## Formation energy and band gap of selected crystals that contain sulfur

Calculation setup: PBE, code VASP. The table gives formation energy and band gap for 9 crystals that contain sulfur. Mean atomic mass is fixed by composition and is listed for reference, not as a result.

| crystal | structure | mean atomic mass (u) | formation energy (eV/atom) | band gap (eV) |
|---|---|---|---|---|
| BaPbS2 | P2_1/c | 102.2 | −1.34 | 1.63 |
| Zn3Hg3TeS5 | P3m1 | 90.5 | −0.38 | 0.00 |
| MnPbS2 | C2/m | 81.6 | −0.49 | 0.48 |
| LaInS3 | P3m1 | 70.0 | −1.22 | 1.39 |
| Zn3Be2Hg3S8 | P3m1 | 67.0 | −0.50 | 0.34 |
| Zn2Cd2SeS3 | Amm2 | 66.3 | −0.68 | 0.97 |
| Zn4SeS3 | Amm2 | 54.6 | −0.77 | 1.61 |
| Na2Nb2S3O3 | R3 | 37.6 | −1.58 | 1.12 |
| NaS | CsCl type | 27.5 | −0.45 | 0.00 |

BaPbS2 and Zn4SeS3 have nearly the same band gap (1.63 eV and 1.61 eV) but clearly different formation energy (−1.34 eV/atom and −0.77 eV/atom). In most cases, the crystal with the larger band gap has the lower formation energy. Compare Zn4SeS3 with Na2Nb2S3O3: band gap 1.61 eV against 1.12 eV, so Zn4SeS3 has the larger band gap. Its formation energy, −0.77 eV/atom, is still higher than the −1.58 eV/atom of Na2Nb2S3O3.